**A comparison of formation energy, mean nearest-neighbour distance and bulk modulus in crystals that contain actinium**

In the following table, 7 crystals that contain actinium are compared by their formation energy, mean nearest-neighbour distance and bulk modulus. These values come from calculations with r2SCAN in the unnamed plane-wave code.

<table>
<tr><th>crystal</th><th>formation energy (eV/atom)</th><th>mean nearest-neighbour distance (Å)</th><th>bulk modulus (GPa)</th></tr>
<tr><td>Ac3La (Cu3Au type)</td><td>0.0146</td><td>3.9592</td><td>21.8</td></tr>
<tr><td>AcLa3 (Cu3Au type)</td><td>0.0147</td><td>3.8106</td><td>22.7</td></tr>
<tr><td>AcLa7 (Fm-3m)</td><td>0.0057</td><td>3.7689</td><td>23.0</td></tr>
<tr><td>Ac2ZnPb (Heusler)</td><td>-0.4410</td><td>3.5099</td><td>44.6</td></tr>
<tr><td>Ac2ZnSn (Heusler)</td><td>-0.4923</td><td>3.4786</td><td>46.8</td></tr>
<tr><td>Ac2ZnHg (Heusler)</td><td>-0.3971</td><td>3.4430</td><td>46.8</td></tr>
<tr><td>Ac2ZnGe (Heusler)</td><td>-0.4625</td><td>3.3756</td><td>49.6</td></tr>
</table>

On the whole, the mean nearest-neighbour distance tends to be smaller where the bulk modulus is higher. Among these crystals, the mean nearest-neighbour distance is largest for Ac3La (3.9592 Å) and smallest for Ac2ZnGe (3.3756 Å).